For 14 crystals of two elements, the density of states near the Fermi level and Fermi velocity were calculated with LAK using VASP, and the results are collected in the following table. Before these calculations, the structures had been relaxed with PBE. The mean atomic mass is derived from the composition given by the formula, not from any calculation.

\begin{tabular}{lrrrr}
\hline
crystal & structure & mean atomic mass (u) & DOS within 0.2 eV of the Fermi level (states/eV per atom) & mean Fermi velocity (×10⁵ m/s) \\
\hline
PrO2 & fluorite & 58 & 1.869 & 1.735 \\
TiCo & WC type & 53 & 1.326 & 2.267 \\
Pd2Pt & I4/mmm & 136 & 1.920 & 2.830 \\
CoRu & Cmme & 80 & 1.005 & 4.256 \\
MoP & I4\_1md & 63 & 0.548 & 4.302 \\
WGe2 & I4/mmm & 110 & 0.171 & 4.823 \\
WP & I4\_1md & 107 & 0.500 & 4.956 \\
BaSb2 & P6/mmm & 127 & 0.613 & 5.145 \\
IrRu2 & CdI2 type & 131 & 0.920 & 6.113 \\
AgPb2 & P6/mmm & 174 & 0.481 & 8.883 \\
Li3In & Fm-3m & 34 & 0.365 & 9.320 \\
AgSn2 & P6/mmm & 115 & 0.382 & 9.773 \\
SiC & WC type & 20 & 0.256 & 11.670 \\
SiSn & CsCl type & 73 & 0.507 & 14.818 \\
\hline
\end{tabular}

The highest Fermi velocity in the table belongs to SiSn (14.818 ×10⁵ m/s), while PrO2 has the lowest (1.735 ×10⁵ m/s). As a rule, though not without exceptions, the crystals whose Fermi velocity is higher are those whose density of states near the Fermi level is lower. The comparison of SiSn with WGe2 runs against this pattern. Although SiSn has a higher Fermi velocity (14.818 ×10⁵ m/s versus 4.823 ×10⁵ m/s), its density of states near the Fermi level of 0.507 states/eV per atom is higher than that of WGe2 (0.171 states/eV per atom).